Single layers: mean nearest-neighbour distance and density of states near the Fermi level

Listed below are the mean nearest-neighbour distance and density of states near the Fermi level of 13 single layers. All values were obtained from calculations with LDA in CP2K.

```
crystal    mean nearest-neighbour distance (Å)  DOS within 0.2 eV of the Fermi level (states/eV per atom)
Ga2TeSeS                                 2.518                                                      0.256
LaYTe6                                   3.117                                                      0.260
SbP2                                     2.371                                                      0.300
AgF2                                     2.070                                                      0.815
In3Te4                                   2.904                                                      0.194
CoNiAsI                                  2.301                                                      0.857
In2GeTe4                                 2.865                                                      0.239
CdSiS3                                   2.397                                                      0.301
Ga2Te2Se                                 2.702                                                      0.389
ScGaGeTe4                                2.762                                                      0.356
MoS2                                     2.386                                                      0.443
FeS                                      2.131                                                      0.477
TiCdNiTe4                                2.703                                                      0.760
```

A higher density of states near the Fermi level tends to go with a smaller mean nearest-neighbour distance in this table. This does not hold for TiCdNiTe4 and SbP2. The density of states near the Fermi level of TiCdNiTe4 is higher (0.760 states/eV per atom against 0.300 states/eV per atom), but its mean nearest-neighbour distance is larger (2.703 Å against 2.371 Å). The tendency is also not followed by ScGaGeTe4 and Ga2TeSeS. For ScGaGeTe4, the density of states near the Fermi level (0.356 states/eV per atom) is higher than for Ga2TeSeS (0.256 states/eV per atom), but the mean nearest-neighbour distance (2.762 Å) is larger than for Ga2TeSeS (2.518 Å). A similar density of states near the Fermi level does not imply a similar mean nearest-neighbour distance: Ga2TeSeS and LaYTe6, at 0.256 states/eV per atom and 0.260 states/eV per atom, have a mean nearest-neighbour distance of 2.518 Å and 3.117 Å respectively. The smallest mean nearest-neighbour distance is obtained for AgF2, with 2.070 Å, and the largest for LaYTe6, with 3.117 Å.